Distance to the site's neighbours, change in volume per atom and density of states near the Fermi level of point defects in crystals that contain rhodium

The table below lists the distance to the site's neighbours, change in volume per atom and density of states near the Fermi level of 13 point defects in crystals that contain rhodium, all calculated with PBEsol in VASP 6.6.1.

<table>
<tr><th>crystal</th><th>crystal structure</th><th>defect</th><th>mean distance to neighbours (Å)</th><th>change in volume (%)</th><th>DOS within 0.4 eV of the Fermi level (states/eV per atom)</th></tr>
<tr><td>Ti2Al2RhRu3</td><td>P4/mmm</td><td>Pd-doped, cell of 32 atoms</td><td>2.84</td><td>0.411</td><td>0.45</td></tr>
<tr><td>PtRhRu2</td><td>Pmm2</td><td>12.5% Au</td><td>2.76</td><td>1.728</td><td>1.27</td></tr>
<tr><td>RhRu</td><td>P-3m1</td><td>25% Pt</td><td>2.73</td><td>1.505</td><td>1.18</td></tr>
<tr><td>Al2CoRh</td><td>P4/mmm</td><td>25% Pd</td><td>2.73</td><td>0.988</td><td>0.41</td></tr>
<tr><td>Rh3Ru7</td><td>P-6m2</td><td>11.1% Pt</td><td>2.70</td><td>0.349</td><td>0.98</td></tr>
<tr><td>RhRu9</td><td>P-6m2</td><td>2.78% Pd</td><td>2.68</td><td>0.162</td><td>0.88</td></tr>
<tr><td>Hf3Rh3Si2Ge</td><td>P-6</td><td>Ga-doped, cell of 27 atoms</td><td>2.62</td><td>0.630</td><td>0.56</td></tr>
<tr><td>Ta4Co6CuRh</td><td>Cm</td><td>16.7% Fe</td><td>2.58</td><td>0.467</td><td>1.25</td></tr>
<tr><td>Co3Rh</td><td>P-6m2</td><td>25% Pd</td><td>2.57</td><td>0.379</td><td>1.07</td></tr>
<tr><td>TaCo2Rh</td><td>P4/mmm</td><td>12.5% Ni</td><td>2.57</td><td>-0.819</td><td>0.94</td></tr>
<tr><td>MgRh6As4</td><td>P-6m2</td><td>Pt-doped, cell of 33 atoms</td><td>2.54</td><td>0.522</td><td>0.46</td></tr>
<tr><td>BaRh2As2</td><td>I4/mmm</td><td>10% Pt</td><td>2.51</td><td>0.273</td><td>0.65</td></tr>
<tr><td>LaRh3B</td><td>Pm-3m</td><td>25% Al</td><td>2.32</td><td>5.552</td><td>0.64</td></tr>
</table>

Across this set, knowing the distance to the site's neighbours of a crystal says little about its change in volume per atom. Of all the crystals listed, Pd-doped Ti2Al2RhRu3 has the largest distance to the site's neighbours (2.84 Å) and LaRh3B with 25% Al the smallest (2.32 Å).